Computed effective electron mass, effective hole mass, minimum direct gap and volume per atom for a set of crystals with the rock-salt structure

We compute the effective electron mass, effective hole mass, minimum direct gap and volume per atom of 6 crystals with the rock-salt structure with PBEsol+D3, using SIESTA, and collect the results in the table below.

| crystal | electron mass (mₑ) | hole mass (mₑ) | minimum direct gap (eV) | volume per atom (Å³) |
|---|---|---|---|---|
| NaCl | 0.39 | 1.242 | 5.16 | 21.8 |
| NaH | 0.45 | 1.380 | 4.64 | 13.3 |
| NaBr | 0.30 | 0.928 | 4.31 | 25.4 |
| NaI | 0.26 | 0.699 | 3.95 | 31.4 |
| SrO | 0.48 | 0.794 | 3.22 | 16.6 |
| CaSe | 0.35 | 0.366 | 3.04 | 24.9 |

Of all entries, NaI shows the largest volume per atom, at 31.4 Å³, while NaH shows the smallest volume per atom, at 13.3 Å³. The volume per atom and the effective electron mass run in opposite directions: where the volume per atom is larger, the effective electron mass is usually smaller. The trend does not hold for SrO and NaH. Although the volume per atom of SrO is larger (16.6 Å³ against 13.3 Å³), its effective electron mass is larger (0.48 mₑ against 0.45 mₑ). The series NaCl 21.8 Å³, NaBr 25.4 Å³, NaI 31.4 Å³ differs in one element only, taken down a group, and shows a volume per atom that rises throughout.